**Density of states near the Fermi level and elastic constant C13 across crystals of space group P4/mmm**

VASP 6.6.1 calculations with PBEsol give the density of states near the Fermi level and elastic constant C13 of the 11 crystals of space group P4/mmm listed here.

```
crystal    DOS within 0.2 eV of the Fermi level (states/eV per atom)  C13 (GPa)
Re3W                                                           0.920      330.0
CuRu2                                                          1.455      217.1
Co2AgMo                                                        1.293      212.9
TiTa2Ru3                                                       0.889      208.0
CuAgPt2                                                        0.864      176.7
TiTaW2Mo4                                                      0.571      170.8
HfRuN2                                                         0.718      140.6
Ga2FeAu                                                        0.487      134.5
HfAl                                                           0.722       88.0
BaNa2IN                                                        0.314       12.0
SrCaPI                                                         0.142       10.7
```

A higher elastic constant C13 tends to go with a higher density of states near the Fermi level. Compared with HfAl, TiTaW2Mo4 has a higher elastic constant C13, 170.8 GPa against 88.0 GPa, but a lower density of states near the Fermi level, 0.571 states/eV per atom against 0.722 states/eV per atom. The elastic constant C13 is highest for Re3W, at 330.0 GPa, and lowest for SrCaPI, at 10.7 GPa.